The maximum atomic spin moment and maximum gap near the Fermi level of point defects in crystals that contain aluminium from calculation

The table lists the calculated maximum atomic spin moment and maximum gap near the Fermi level of 10 point defects in crystals that contain aluminium, obtained with PBE+D3(BJ) in GPAW 26.7.0. Structural relaxation was carried out beforehand with PBE.

```
crystal     crystal structure                                                     defect  max. spin moment of an atom (μB)  max. gap near the Fermi level (eV)
Al2SeS                      –                           P-doped, sheet, cell of 36 atoms                             0.184                               1.210
AlInO3               P6_3/mmc                               Al vacancy, cell of 29 atoms                             0.342                               2.146
ZnAl6SnN8                  Pm                  N vacancy (site 4 of 6), cell of 31 atoms                             0.105                               1.997
Al5GaAsP5                Pmm2  P-on-Al antisite (next to 1 As and 3 P), cell of 24 atoms                             0.000                               0.536
AlGaO3                   C2/m                                                   16.7% Zn                             0.120                               2.845
AlGa5N6                  P31m                 Ga vacancy (site 2 of 2), cell of 35 atoms                             0.240                               1.498
GaAlN2                   P3m1                               Ga vacancy, cell of 35 atoms                             0.228                               1.987
Al2Ga3InN6               P3m1                           N interstitial, cell of 37 atoms                             0.223                               0.436
Al5GaN6                    Cm                                                    8.33% C                             0.172                               2.876
Al8AsP7                  Pmm2           P-on-Al antisite (site 1 of 6), cell of 32 atoms                             0.000                               0.620
```

No clear relation between maximum gap near the Fermi level and maximum atomic spin moment appears in these data. Al5GaN6 with 8.33% C has the largest maximum gap near the Fermi level in the table (2.876 eV), and the N interstitial in Al2Ga3InN6 has the smallest maximum gap near the Fermi level (0.436 eV).